### Point defects in crystals that contain tellurium: distance to the site's neighbours and substitution energy

Listed below are 7 point defects in crystals that contain tellurium together with their distance to the site's neighbours and substitution energy, as obtained from calculations with PBE+D3(BJ) in VASP 6.6.1.

| crystal | crystal structure | defect | mean distance to neighbours (Å) | substitution energy (eV) |
|---|---|---|---|---|
| Sb3TeSe2 | P-3m1 | S-doped, cell of 48 atoms | 3.002 | -0.18 |
| WMo3Te4Se4 | P3m1 | Bi-doped, cell of 36 atoms | 2.876 | 1.20 |
| Mo4TeSe3S4 | P3m1 | Ta-doped, cell of 36 atoms | 2.588 | -0.25 |
| Mo4TeSe5S2 | P3m1 | P-doped, cell of 36 atoms | 2.423 | 1.47 |
| CrSiTe3 | R-3 | Al-doped, cell of 30 atoms | 2.549 | 0.01 |
| Bi3SbTe6 | R3m | As-doped, cell of 30 atoms | 2.847 | 0.88 |
| Te | P3_121 | As-doped, cell of 27 atoms | 2.732 | 0.20 |

The highest substitution energy in the table belongs to P-doped Mo4TeSe5S2 (1.47 eV), whereas the lowest substitution energy is found for Ta-doped Mo4TeSe3S4 (-0.25 eV). Knowledge of the substitution energy of a crystal in this table gives little indication of its distance to the site's neighbours. The defect energies are given for neutral defects, with atoms exchanged with the pure elements.